What the table holds is the elastic constant C12, elastic constant C11 and volume per atom of 11 crystals of three elements, and every value comes from a Stillinger-Weber calculation run in LAMMPS 22 Jul 2025.

| crystal | C12 (GPa) | C11 (GPa) | volume per atom (Å³) |
|---|---|---|---|
| Zn3Hg2Te5 (I-4m2) | 31 | 77 | 30.41 |
| Zn5CdTe6 (P3m1) | 38 | 82 | 29.26 |
| Cd2TeS (P-4m2) | 27 | 79 | 29.13 |
| HgCdSe2 (P6_3mc) | 37 | 87 | 27.91 |
| Cd4HgSe5 (R3m) | 34 | 94 | 27.78 |
| Cd4TeS3 (P-4m2) | 28 | 99 | 26.89 |
| Zn6Te5S (P31m) | 52 | 105 | 26.76 |
| Cd2SeS (P-4m2) | 26 | 108 | 26.23 |
| Cd2SeS (R3m) | 34 | 108 | 26.23 |
| Zn3HgSe4 (P-4m2) | 38 | 101 | 24.04 |
| Zn6TeSe5 (P3m1) | 61 | 134 | 23.84 |

Broadly, crystals with a higher elastic constant C11 have a smaller volume per atom, though not every pair follows this. Take Cd2SeS (P-4m2) and Zn3HgSe4, though. The elastic constant C11 of Cd2SeS (P-4m2) is higher, 108 GPa to 101 GPa, but its volume per atom, at 26.23 Å³, is larger than the 24.04 Å³ of Zn3HgSe4. Of all the crystals here, Zn3Hg2Te5 gives the largest volume per atom, 30.41 Å³, and Zn6TeSe5 the smallest volume per atom, 23.84 Å³.